# Table of densities of states near the Fermi level for crystals that contain zirconium

For 8 crystals that contain zirconium we computed the densities of states near the Fermi level at the BEEF-vdW level in VASP 6.6.1. The results are given in the following table. We took structures that had already been relaxed with r2SCAN. The mean atomic mass column is derived from the formula alone and is not part of the computed results.

```
crystal            mean atomic mass (u)  DOS within 0.2 eV of the Fermi level (states/eV per atom)
Zr3NbC2N2 (R-3m)                   52.3                                                        0.3
Zr2TaSiC4 (P3m1)                   54.9                                                        0.4
Zr3AlIn2 (P4/mmm)                  88.4                                                        0.8
Zr6ZnSb2 (P-62m)                   95.1                                                        0.6
ZrHf5C2 (C2)                      126.0                                                        0.7
ZrHf5N2 (C2)                      126.5                                                        0.7
ZrHf5O2 (C2)                      127.0                                                        0.3
ZrHf5S2 (C2)                      131.0                                                        0.7
```

For this set of crystals, knowing the density of states near the Fermi level tells us little about the mean atomic mass.